Band gaps for a set of crystals of space group P1

For 13 crystals of space group P1, we calculated the band gaps with PBEsol, using VASP. The results are collected in the table. The structures used here come from an earlier relaxation with PBE, not with the method of the present calculations. The column with the mean atomic mass was not calculated in the simulations but taken from the formula of each crystal.

```
crystal      band gap (eV)  mean atomic mass (u)
In7Sb3As3P           0.000                101.77
Fe4Ni3PdPt4          0.000                107.18
Fe4NiPd3Pt4          0.000                115.14
TaVTe5Se3            0.000                110.68
CrW4MoN6             0.000                 80.61
Nb4AsP3              0.000                 67.43
Si2GeSn3C4           0.536                 53.30
Mg2ZnCdTe4           1.241                 92.10
TaNbAl2N4O2          2.777                 41.58
SiGe3N4O2            3.033                 33.40
ZrHf3O8              3.766                 62.89
ZrTi2Si3O12          3.972                 25.73
Si3GeN4O2            4.014                 24.49
```

If you compare the mean atomic mass and the band gap column, you will see that a higher mean atomic mass mostly goes with a smaller band gap. One exception is Mg2ZnCdTe4, whose mean atomic mass of 92.10 u is higher than the 67.43 u of Nb4AsP3, whilst its band gap, 1.241 eV, is larger than 0.000 eV. Among the crystals in the table, 5 contain oxygen. Their mean band gap is 3.512 eV, compared with 0.222 eV for all others. As a rule, PBEsol gives band gaps smaller than those found in measurements.